# Hafnium-doped crystals that contain phosphorus: change in volume per atom, substitution energy and distance to the site's neighbours

Here are 12 hafnium-doped crystals that contain phosphorus, each with its change in volume per atom, substitution energy and distance to the site's neighbours. The numbers come from calculations with r2SCAN, run in VASP 6.6.1.

```
crystal   crystal structure                      defect  change in volume (%)  substitution energy (eV)  mean distance to neighbours (Å)
Ca2Cu6P5             I4/mmm  Hf-doped, cell of 26 atoms                 -0.87                      2.30                             3.08
YCuAsP               P4/nmm  Hf-doped, cell of 32 atoms                 -1.68                      1.22                             2.96
YP5                  P2_1/m  Hf-doped, cell of 36 atoms                 -2.66                      1.69                             2.83
TaNbP4                   Cm  Hf-doped, cell of 36 atoms                  0.61                     -0.01                             2.80
CoWP                   Pnma  Hf-doped, cell of 24 atoms                  1.16                     -2.03                             2.78
ScP               rock salt  Hf-doped, cell of 32 atoms                 -0.65                      0.18                             2.63
Nb2AsP                   Cm  Hf-doped, cell of 24 atoms                  1.01                     -0.25                             2.62
TaNbAsP                  Pc  Hf-doped, cell of 32 atoms                  0.72                     -0.31                             2.62
NbP                  I4_1md  Hf-doped, cell of 36 atoms                  0.71                     -0.25                             2.58
TaNbP2                   C2  Hf-doped, cell of 36 atoms                  0.58                     -0.41                             2.58
TaP                  I4_1md  Hf-doped, cell of 36 atoms                  0.61                     -0.44                             2.57
InP             zinc blende  Hf-doped, cell of 32 atoms                  0.21                      0.24                             2.52
```

There is a clear tendency here. The change in volume per atom is usually smaller when the substitution energy is higher. The tendency does not hold for Hf-doped Nb2AsP and Hf-doped TaP. Of the two, Hf-doped Nb2AsP has the higher substitution energy, at -0.25 eV compared with -0.44 eV. But its change in volume per atom of 1.01 % is larger than the 0.61 % of Hf-doped TaP. The substitution energy spans a range from -2.03 eV for Hf-doped CoWP to 2.30 eV for Hf-doped Ca2Cu6P5.

No defect here is charged. Atoms added or removed are exchanged with the pure elements.